Results for crystals of space group Immm that contain platinum: band gap, formation energy and lattice parameter a

Collected below are the band gap, formation energy and lattice parameter a of 6 crystals of space group Immm that contain platinum, obtained from PBEsol calculations carried out with SIESTA.

```json
[
  {"crystal": "Pd3Pt2", "band gap (eV)": 0.00, "formation energy (eV/atom)": -0.0259, "a (Å)": 2.739},
  {"crystal": "Na2PtS2", "band gap (eV)": 0.53, "formation energy (eV/atom)": -0.9625, "a (Å)": 3.519},
  {"crystal": "K2PtS2", "band gap (eV)": 1.08, "formation energy (eV/atom)": -1.0950, "a (Å)": 3.608},
  {"crystal": "Cs2PtS2", "band gap (eV)": 1.11, "formation energy (eV/atom)": -1.1435, "a (Å)": 3.689},
  {"crystal": "NiPt2Si6", "band gap (eV)": 0.00, "formation energy (eV/atom)": -0.4517, "a (Å)": 3.990},
  {"crystal": "Al3CoPtRh", "band gap (eV)": 0.00, "formation energy (eV/atom)": -0.8641, "a (Å)": 4.044}
]
```

Averaged over the 3 crystals that contain sulfur, the band gap is 0.91 eV, whereas the others average 0.00 eV. Where the formation energy is higher, the band gap is usually smaller.